Below are calculated values of distance to the site's neighbours and change in volume per atom for 9 point defects in crystals that contain gallium. All calculations used PBE+D3(BJ) in the unnamed plane-wave code.

```
crystal	crystal structure	defect	mean distance to neighbours (Å)	change in volume (%)
Al2Ga2Se3S	P3m1	12.5% Cl	2.6270	0.312
GaSe	P6_3/mmc	6.25% Bi	2.7164	1.525
GaIn3Se3S	P3m1	I-doped, cell of 32 atoms	2.9867	1.706
GaS	P6_3mc	Bi-doped, cell of 48 atoms	2.7457	2.381
Ga2In2Se3S	P3m1	25% Pb	2.8167	0.176
Ga3InSe4	P2_1/m	Sn-doped, cell of 32 atoms	2.6973	0.482
Ga3InTeSe3	P3m1	Bi-doped, cell of 32 atoms	2.9364	-0.992
Ga4TeSe3	P3m1	Br-doped, +2.4% biaxial strain in the (0001) plane, cell of 32 atoms	2.7658	0.700
GaInTeSe	R3m	6.25% Si	2.5988	-0.278
```

The data give no clear link between the change in volume per atom and the distance to the site's neighbours.